The table below lists density, band gap and volume per atom for 8 crystals of two elements, calculated with PBE0 in the unnamed plane-wave code. Mean atomic mass comes from the formula alone, not from the calculations.

| crystal | density (g/cm³) | mean atomic mass (u) | band gap (eV) | volume per atom (Å³) |
|---|---|---|---|---|
| KI (rock salt) | 3.0 | 83.00 | 5.6 | 45.85 |
| KBr (rock salt) | 2.7 | 59.50 | 6.2 | 36.95 |
| KCl (CsCl type) | 2.2 | 37.27 | 6.9 | 27.73 |
| InP (zinc blende) | 4.7 | 72.90 | 2.1 | 25.67 |
| WS2 (R3m) | 7.7 | 82.65 | 2.2 | 17.74 |
| TiAl (CsCl type) | 3.9 | 37.42 | 0.0 | 15.74 |
| SiO2 (P3_121) | 2.6 | 20.03 | 8.6 | 12.62 |
| SiC (rock salt) | 4.2 | 20.05 | 0.6 | 8.02 |

Density ranges from 2.2 g/cm³ for KCl to 7.7 g/cm³ for WS2. Sorting by band gap roughly reverses the order by density, with a larger band gap usually meaning a lower density. The tendency breaks for WS2 and TiAl. Although the band gap of WS2 (2.2 eV) is larger than that of TiAl (0.0 eV), the density of WS2 (7.7 g/cm³) is higher than that of TiAl (3.9 g/cm³). 3 of the crystals contain potassium. Their mean density is 2.6 g/cm³, compared with 4.6 g/cm³ for the rest.